Each row of the table is one of 9 crystals that contain gallium, and the columns give the Young's modulus, volume per atom and density. These values were obtained by calculation with PET-OMAD-S in UPET.

| crystal | structure | Young's modulus (GPa) | volume per atom (Å³) | density (g/cm³) |
|---|---|---|---|---|
| AlGa2As3 | Cmc2_1 | 91.8 | 22.78 | 4.752 |
| Ga6Sb2AsP3 | C2 | 93.1 | 23.08 | 4.974 |
| Sc2Ta2Al3GaSi4 | C2 | 99.7 | 15.99 | 6.187 |
| Ga7As3N4 | R3m | 111.2 | 15.72 | 5.801 |
| Sc3GaN4 | P-43m | 133.3 | 13.47 | 4.016 |
| Hf4ZnGa6Ag | C2/m | 177.9 | 16.52 | 10.936 |
| Sc2Al2GaInN6 | C2 | 303.1 | 10.21 | 5.588 |
| Sc2AlGaN4 | P2/m | 316.0 | 10.01 | 5.033 |
| Sc6Al3GaN10 | Amm2 | 386.6 | 10.27 | 4.532 |

The highest Young's modulus belongs to Sc6Al3GaN10 (386.6 GPa), the lowest to AlGa2As3 (91.8 GPa). Sort the rows by Young's modulus and the volume per atom mostly drops as you go, so a higher Young's modulus usually means a smaller volume per atom. Not every pair follows this rule. Hf4ZnGa6Ag has a higher Young's modulus than Ga7As3N4 (177.9 GPa against 111.2 GPa), yet its volume per atom is larger: 16.52 Å³ against 15.72 Å³. Group the crystals by whether they contain arsenic. The 3 that do have a mean Young's modulus of 98.7 GPa, the others one of 236.1 GPa.